Below are the volume per atom, density and lattice parameter c of 7 crystals of space group Pmc2_1 that contain silicon. All values were calculated with rev-vdW-DF2 in CP2K.

| crystal | volume per atom (Å³) | density (g/cm³) | c (Å) |
|---|---|---|---|
| Pt2MoSi3 | 14.91 | 10.588 | 5.5200 |
| PdPtSi2 | 15.22 | 9.755 | 5.6410 |
| Ni2SiGe | 12.97 | 6.980 | 5.2623 |
| VPt2Si3 | 14.47 | 10.046 | 5.4475 |
| ZrSiO4 | 17.48 | 2.902 | 4.2346 |
| Pt2SiGe | 16.23 | 12.558 | 5.7464 |
| NbPt2Si3 | 15.49 | 10.135 | 5.5376 |

The lattice parameter c of Pt2SiGe, 5.7464 Å, is the largest value in the table, and that of ZrSiO4, 4.2346 Å, is the smallest. As a tendency, the density increases with the lattice parameter c, so crystals with a larger lattice parameter c mostly show a higher density. PdPtSi2 goes against this tendency: its lattice parameter c is larger than that of Pt2MoSi3 (5.6410 Å against 5.5200 Å), yet its density is lower (9.755 g/cm³ against 10.588 g/cm³).